# Calculated density of states near the Fermi level and energy above the bulk of sheets that contain palladium

The table lists the density of states near the Fermi level and energy above the bulk of 18 sheets that contain palladium, calculated with PBE+D3(BJ) in GPAW.

| crystal | form | DOS within 0.2 eV of the Fermi level (states/eV per atom) | energy above the bulk (J/m²) |
|---|---|---|---|
| PdBi2 | single layer | 0.40 | 1.0 |
| PdPtTe2Se2 | 2 layers | 0.30 | 1.0 |
| TiPd2Te4Se2 | 2 layers | 0.54 | 0.8 |
| PdPtAsI | 2 layers | 0.41 | 0.8 |
| TiPdMoSe6 | 2 layers | 0.22 | 0.6 |
| TiPdMoS6 | 2 layers | 0.23 | 0.6 |
| TaNbPdSe6 | 2 layers | 0.19 | 0.6 |
| Ta2PdSe6 | 2 layers | 0.16 | 0.6 |
| ZrPdWS6 | single layer | 0.23 | 0.6 |
| Nb2PdSe3S3 | 2 layers | 0.18 | 0.6 |
| Nb2PdS6 | 2 layers | 0.16 | 0.5 |
| Ta2PdSe2S4 | 2 layers | 0.15 | 0.5 |
| Ta2PdS6 | 2 layers | 0.15 | 0.5 |
| Ta2PdSe3S3 | single layer | 0.15 | 0.5 |
| Ta2PdSe4S2 | single layer | 0.16 | 0.5 |
| TaNbPdS6 | single layer | 0.16 | 0.5 |
| Ta2PdSe5 | single layer | 0.21 | 0.5 |
| Nb2PdS3O3 | single layer | 0.13 | 0.4 |

Crystals with a higher density of states near the Fermi level mostly have a higher energy above the bulk. Compare Ta2PdSe5 and Ta2PdSe6: Ta2PdSe5 has the higher density of states near the Fermi level (0.21 states/eV per atom, 0.16 states/eV per atom), but the lower energy above the bulk (0.5 J/m², 0.6 J/m²). Of these, TiPd2Te4Se2 has the highest density of states near the Fermi level (0.54 states/eV per atom) and Nb2PdS3O3 the lowest density of states near the Fermi level (0.13 states/eV per atom).